**Table of density of states near the Fermi level and maximum atomic spin moment for aluminium-doped crystals**

For 7 aluminium-doped crystals, this entry gives density of states near the Fermi level and maximum atomic spin moment as obtained from PBE calculations in GPAW.

| crystal | crystal structure | defect | DOS within 0.4 eV of the Fermi level (states/eV per atom) | max. spin moment of an atom (μB) |
|---|---|---|---|---|
| FeSn | P6/mmm | Al-doped, cell of 36 atoms | 0.718 | 2.0 |
| Fe2SiO4 | spinel | Al-doped, cell of 28 atoms | 0.347 | 3.6 |
| VGe3 | Pm-3n | Al-doped, cell of 32 atoms | 0.613 | 1.5 |
| Co | fcc | Al-doped, cell of 27 atoms | 1.112 | 1.7 |
| GaRu3 | P6_3/mmc | Al-doped, cell of 24 atoms | 1.313 | 0.2 |
| Fe9Co7 | Pm-3m | Al-doped, cell of 32 atoms | 0.650 | 2.8 |
| NiMoSi | half-Heusler | Al-doped, cell of 24 atoms | 0.983 | 1.1 |

Between Al-doped GaRu3, at 0.2 μB, and Al-doped Fe2SiO4, at 3.6 μB, lie all other maximum atomic spin moments of the table. A higher density of states near the Fermi level goes, on the whole, with a smaller maximum atomic spin moment.

Against the trend, Al-doped FeSn combines a higher density of states near the Fermi level than Al-doped VGe3 (0.718 states/eV per atom versus 0.613 states/eV per atom) with a larger maximum atomic spin moment (2.0 μB versus 1.5 μB). Averaged over the 3 crystals that contain iron, the maximum atomic spin moment is 2.8 μB, against 1.1 μB for the rest.